### Calculated lattice parameter a and formation energy of crystals of space group P4/nmm that contain aluminium

I used SevenNet 0.13.0 with SevenNet-0 to calculate the lattice parameter a and formation energy of 12 crystals of space group P4/nmm that contain aluminium, and the table lists the results.

| crystal | a (Å) | formation energy (eV/atom) |
|---|---|---|
| YAlPt2P | 4.465 | -1.00 |
| Sc4AlGaN6 | 3.129 | -1.48 |
| PrAl2Au2 | 4.482 | -0.75 |
| ScAlN2 | 3.087 | -1.52 |
| AlCu | 3.148 | -0.19 |
| PrAl2Ag2 | 4.361 | -0.35 |
| PrMg2Al2 | 4.426 | -0.18 |
| Al4CuRu | 4.136 | -0.30 |
| NbAlC | 3.203 | -0.31 |
| MnAlGe | 3.921 | -0.24 |
| Mn2Al2SiGe | 3.879 | -0.30 |
| MnAlSi | 3.810 | -0.38 |

No clear trend links the formation energies in the table to the lattice parameters a. The lattice parameter a is largest for PrAl2Au2 and smallest for ScAlN2, with values of 4.482 Å and 3.087 Å. The mean lattice parameter a is 4.423 Å for the 3 crystals that contain praseodymium and 3.642 Å for the others.